We calculate the density of states near the Fermi level and Fermi velocity of 17 crystals of three elements with LAK, using VASP, and collect the values in the table below. The crystal structures come from a prior relaxation with PBEsol.

```
crystal,structure,DOS within 0.2 eV of the Fermi level (states/eV per atom),mean Fermi velocity (×10⁵ m/s)
NiCuRu,I4mm,1.13,3.0
MnCo2Pt,Pmmm,0.90,2.8
CoCuMo2,P4/mmm,0.89,3.7
AlRhIr,P3m1,0.75,3.9
CoNi2Cu,P2/m,0.66,3.8
FeNi2Pt,P2/m,0.60,4.0
Fe2NiPt,Pmmm,0.55,4.9
FeNi2Si,Heusler,0.52,4.9
CoCu2Pt,R3m,0.51,5.5
NiMoGe,I4mm,0.49,3.5
ZnPtAs2,R3m,0.46,6.1
ScTiC2,R-3m,0.42,6.0
Cu2AgPt,C2/m,0.33,7.9
Cu2AgPt,P2/m,0.30,8.2
SiSnC2,Pmm2,0.30,7.0
ZrTaC2,R-3m,0.25,8.2
AuBiTe2,P3m1,0.24,4.6
```

Ranking the crystals by density of states near the Fermi level and by Fermi velocity gives broadly opposite orders, with a higher density of states near the Fermi level usually meaning a lower Fermi velocity. ZnPtAs2 departs from this tendency: its density of states near the Fermi level is higher than that of AuBiTe2 (0.46 states/eV per atom against 0.24 states/eV per atom), yet its Fermi velocity is higher (6.1 ×10⁵ m/s against 4.6 ×10⁵ m/s). FeNi2Pt and NiMoGe also depart from the tendency: FeNi2Pt has the higher density of states near the Fermi level (0.60 states/eV per atom against 0.49 states/eV per atom), yet its Fermi velocity is higher (4.0 ×10⁵ m/s against 3.5 ×10⁵ m/s). The highest density of states near the Fermi level belongs to NiCuRu (1.13 states/eV per atom), the lowest to AuBiTe2 (0.24 states/eV per atom). Averaged over the 3 crystals that contain carbon, the density of states near the Fermi level is 0.32 states/eV per atom, compared with 0.59 states/eV per atom for the rest.